### Mean nearest-neighbour distance, formation energy and minimum direct gap of crystals of space group P-3m1

Calculated values of mean nearest-neighbour distance, formation energy and minimum direct gap are given below for 8 crystals of space group P-3m1. All were obtained with PW91 using SIESTA.

| crystal | mean nearest-neighbour distance (Å) | formation energy (eV/atom) | minimum direct gap (eV) |
|---|---|---|---|
| MgZn2N2 | 2.1105 | -0.4128 | 0.3 |
| Sc2InN3 | 2.2732 | -1.3970 | 2.1 |
| Li2SnN2 | 2.1344 | -0.3952 | 1.7 |
| CsAgCl2 | 3.0106 | -1.3258 | 2.8 |
| Mg3Sb2 | 2.9137 | -0.3950 | 1.1 |
| Na5LiF6 | 2.2955 | -2.8915 | 6.2 |
| CaMg2Sb2 | 2.9602 | -0.7627 | 1.4 |
| Lu2O3 | 2.2384 | -3.5841 | 3.7 |

The minimum direct gap is mostly smaller where the formation energy is higher. This tendency is not followed by Li2SnN2 and MgZn2N2. Although Li2SnN2 has the higher formation energy (-0.3952 eV/atom against -0.4128 eV/atom), its minimum direct gap is larger (1.7 eV against 0.3 eV). Among the crystals listed, Na5LiF6 has the largest minimum direct gap, at 6.2 eV, and MgZn2N2 the smallest, at 0.3 eV. A mean minimum direct gap of 0.9 eV is found for the 3 crystals that contain magnesium, compared with 3.3 eV for the remainder.